Computed values of the effective hole mass, minimum direct gap and elastic constant C11 are given for 12 crystals of four elements. We used PBEsol within the unnamed code.

```
crystal	structure	hole mass (mₑ)	minimum direct gap (eV)	C11 (GPa)
Mg2SiSnO6	R3	2.172	3.6	349.4
Zn2GaPN4	I-4	0.999	2.9	287.0
GaBiTeO6	P312	0.620	2.4	263.4
Zr2CoAuSn2	R3m	0.509	1.0	213.8
AlGaIn2S6	R3	0.640	1.1	144.4
Al4CdAs4Te	R3m	0.318	0.7	111.7
InCu2BSe4	I-4	0.187	0.6	105.1
MgZn2CdS4	P3m1	0.510	1.6	98.3
Mg3Zn2CdSe6	P31m	0.328	1.5	78.8
RbGaSbH	P3m1	0.105	0.7	72.1
MgZn2Hg2Te5	I-4m2	0.106	0.3	70.2
AlGaCdSe4	I-4	0.312	1.8	54.7
```

We observe a positive trend between the elastic constant C11 and the effective hole mass. Exceptions may occur. Al4CdAs4Te and MgZn2CdS4 form an exception. Al4CdAs4Te leads in elastic constant C11, with 111.7 GPa against 98.3 GPa. Its effective hole mass is smaller nonetheless, with 0.318 mₑ against 0.510 mₑ.

Averaged over the 4 crystals that contain cadmium, the elastic constant C11 is 85.9 GPa. The other crystals give a mean of 188.2 GPa. The elastic constant C11 spans from 54.7 GPa for AlGaCdSe4 to 349.4 GPa for Mg2SiSnO6.